Using VASP 6.6.1 with PBEsol, we computed the volume per atom and density of states near the Fermi level of 8 crystals that contain hafnium. The results are listed in the table. The mean atomic mass followed from the formula and was therefore not one of the calculated results.

| crystal | volume per atom (Å³) | mean atomic mass (u) | DOS within 0.2 eV of the Fermi level (states/eV per atom) |
|---|---|---|---|
| Ba2ZrHfAs4 (P4mm) | 29.8 | 105.5 | 0.07 |
| HfTa3N4 (P-6m2) | 10.6 | 97.2 | 0.19 |
| Hf2InC (P6_3/mmc) | 17.2 | 121.0 | 0.24 |
| HfNiSiGe (Pmn2_1) | 14.7 | 84.5 | 0.33 |
| HfW2MoN4 (P-6m2) | 10.3 | 87.3 | 0.39 |
| Hf2GaAgO6 (P4/mmm) | 13.0 | 63.1 | 0.44 |
| HfNb2V2N5 (R3m) | 9.9 | 53.6 | 0.59 |
| Hf2TaC (Imm2) | 16.2 | 137.5 | 0.74 |

Ba2ZrHfAs4 came out with the largest volume per atom, 29.8 Å³, and HfNb2V2N5 with the smallest volume per atom, 9.9 Å³. I found that a larger volume per atom usually went together with a higher mean atomic mass. The trend was broken by Ba2ZrHfAs4 and Hf2TaC: although the volume per atom of Ba2ZrHfAs4 (29.8 Å³) was larger than that of Hf2TaC (16.2 Å³), its mean atomic mass (105.5 u) was lower than that of Hf2TaC (137.5 u). Another exception was HfNiSiGe compared with HfTa3N4. With 14.7 Å³, HfNiSiGe had the larger volume per atom (against 10.6 Å³ for HfTa3N4), yet we obtained a lower mean atomic mass for HfNiSiGe, 84.5 u against 97.2 u.